**Point defects in crystals that contain germanium: maximum shift of a host atom, defect formation energy and outward shift of the neighbours**

For 10 point defects in crystals that contain germanium I have put together the maximum shift of a host atom, defect formation energy and outward shift of the neighbours below. None of these numbers are measured. They come from PET-OMat-S calculations run in UPET.

| crystal | crystal structure | defect | max. shift of a host atom (Å) | defect formation energy (eV) | mean outward shift of neighbours (Å) |
|---|---|---|---|---|---|
| SiGe2 | C2/m | Si vacancy (next to 2 Ge and 2 Si), cell of 35 atoms | 2.02 | 2.38 | −0.535 |
| ZnCu2GeS4 | I-42m | S vacancy, cell of 31 atoms | 0.66 | 1.85 | 0.292 |
| K2GeAs2 | Ibam | Ge vacancy, cell of 29 atoms | 0.35 | 2.98 | 0.168 |
| SiGe3C4 | Cm | Ge-on-C antisite (site 2 of 4), cell of 32 atoms | 0.31 | 3.59 | 0.225 |
| GeSn2Te4 | C2/m | Te vacancy (5-fold site), cell of 34 atoms | 0.26 | 0.46 | 0.097 |
| Ti4Si3Ge | Fmmm | Ti vacancy (site 2 of 2), cell of 31 atoms | 0.18 | 1.59 | −0.022 |
| GeSb4Te4 | P-3m1 | Sb-on-Ge antisite, cell of 36 atoms | 0.11 | 0.31 | 0.084 |
| Ge2SnTe2Se | P3m1 | Sn-on-Ge antisite (6-fold site), cell of 24 atoms | 0.10 | −0.36 | 0.069 |
| PdPtGe | Pm | Pt-on-Pd antisite (site 1 of 3), cell of 27 atoms | 0.10 | 0.35 | −0.014 |
| SiGe | zinc blende | Si-on-Ge antisite, cell of 54 atoms | 0.04 | −0.08 | −0.037 |

The defect formation energy and the maximum shift of a host atom mostly move together in this table, with a higher defect formation energy usually meaning a larger maximum shift of a host atom. An example that does not fit is the Ge-on-C antisite in SiGe3C4, whose defect formation energy of 3.59 eV is higher than the 2.38 eV of the Si vacancy in SiGe2, while its maximum shift of a host atom, at 0.31 Å, is smaller than the 2.02 Å of the Si vacancy in SiGe2. The defect formation energy is highest for the Ge-on-C antisite in SiGe3C4 (3.59 eV) and lowest for the Sn-on-Ge antisite in Ge2SnTe2Se (−0.36 eV). The defect energies are for neutral defects, with atoms exchanged against the pure elements.